Calculated volume per atom and formation energy of crystals of four elements

For 20 crystals of four elements, the volume per atom and formation energy were obtained from PBEsol calculations carried out with VASP, and the results are collected in the following table. The column for mean atomic mass follows from the formula of each crystal and does not depend on the calculations.

```
crystal,structure,mean atomic mass (u),volume per atom (Å³),formation energy (eV/atom)
BaSrGe2S6,P-6m2,56,22.3,-0.9378
GaInCdO4,R3m,52,12.8,-1.5798
Hf5NbC2N4,P-3m1,89,11.4,-1.6226
CsAsH2O4,P2_1/m,34,15.6,-1.4473
TiNiRu2Si4,Pm,53,13.5,-0.5712
ScPb2SbO6,Fm-3m,68,13.2,-1.9726
La3TiAl2O9,P4/mmm,44,11.2,-3.3880
Ni2Cu3AgSn2,Pmm2,82,14.0,-0.0193
MgZn3Cd2O6,Cm,45,13.2,-1.5046
ZrHfNb2O8,Cm,49,13.1,-3.0835
Ba3Zr2NbO9,P4/mmm,55,14.3,-3.2729
Li4Fe3NiO8,R-3m,24,8.1,-1.5840
ScAl2B3N6,P31m,18,8.8,-0.9768
In4SbAs2P,Pm,95,29.1,-0.1366
Ti2TaVO8,Cmm2,38,10.6,-2.9104
Pt3TeSe4S,Cm,118,20.3,-0.3983
CoNiGeS4,Cm,45,16.3,-0.3962
Ti4In2CN,P-3m1,56,14.4,-0.9996
Ta3NbSe16I2,F222,98,25.8,-0.5760
Si2GeSnC,Cm,52,18.2,0.3612
```

Of all the entries, In4SbAs2P shows the largest volume per atom (29.1 Å³) and Li4Fe3NiO8 the smallest (8.1 Å³). As a rule, those crystals whose volume per atom is larger also have a formation energy that is higher. Not every crystal fits. Ba3Zr2NbO9 has a larger volume per atom than ScAl2B3N6 (14.3 Å³ against 8.8 Å³), but a lower formation energy (-3.2729 eV/atom against -0.9768 eV/atom). With volumes per atom of 13.2 Å³ and 13.1 Å³, MgZn3Cd2O6 and ZrHfNb2O8 are almost alike in this respect, whereas their formation energies, -1.5046 eV/atom and -3.0835 eV/atom, are clearly apart.